Here we look at 12 crystals of space group I4/mmm. Their elastic constant C11, elastic constant C44 and elastic constant C12 were calculated with PBEsol in VASP and are given in the table.

```
crystal   C11 (GPa)  C44 (GPa)  C12 (GPa)
Cs2HgF4          55          8       15.4
Al3Mo           165         96      189.0
CaNi2Si2        200         68       52.4
HfV2CN2         490         89      220.7
Zr2HfC3         471        160      149.3
ScNi2Ge2        180         53       84.9
SrAl4            79         18       48.6
CuAgSn          122         10       53.7
V2Sn            247         98      134.3
Li2PdH4          92          5        5.9
TiTa2N3         552        104      332.3
BaCu2S2         147         31       31.3
```

Crystals with a higher elastic constant C11 mostly have a higher elastic constant C44 as well. Not every pair fits. CaNi2Si2 has an elastic constant C11 of 200 GPa and Al3Mo one of 165 GPa, so the elastic constant C11 of CaNi2Si2 is higher, but the elastic constant C44 of CaNi2Si2 is lower: 68 GPa, compared with 96 GPa for Al3Mo.